Table of density of states near the Fermi level and change in volume per atom for point defects in crystals that contain iridium

The table lists the density of states near the Fermi level and change in volume per atom of 9 point defects in crystals that contain iridium. All values were calculated with r2SCAN+rVV10 in the unnamed code.

```
crystal,crystal structure,defect,DOS within 0.4 eV of the Fermi level (states/eV per atom),change in volume (%)
Ni3IrSi3Ge,Pm,16.7% Sb,0.298,4.884
ScIrAs,P-62m,16.7% S,0.382,0.092
Ti2Al2Cu2PtIr,P-4m2,"Si-doped, cell of 32 atoms",0.464,-0.447
Ir3W,P6_3/mmc,"Ru-doped, cell of 24 atoms",0.498,-0.202
Ti2Al2NiCu2Ir,P-4m2,"Zn-doped, cell of 32 atoms",0.514,0.472
VIr3,Cu3Au type,"Ru-doped, cell of 32 atoms",0.582,-0.116
CrIr3,Cu3Au type,"W-doped, cell of 32 atoms",0.672,0.743
Nb3Ir,Pm-3n,"Pt-doped, cell of 32 atoms",0.726,0.148
V3Ir,Pm-3n,25% Pt,0.827,0.426
```

In this table, the density of states near the Fermi level and the change in volume per atom show no clear relation. No crystal in the table has a change in volume per atom above that of Ni3IrSi3Ge with 16.7% Sb, which is 4.884 %. None has a change in volume per atom below that of Si-doped Ti2Al2Cu2PtIr, which is -0.447 %.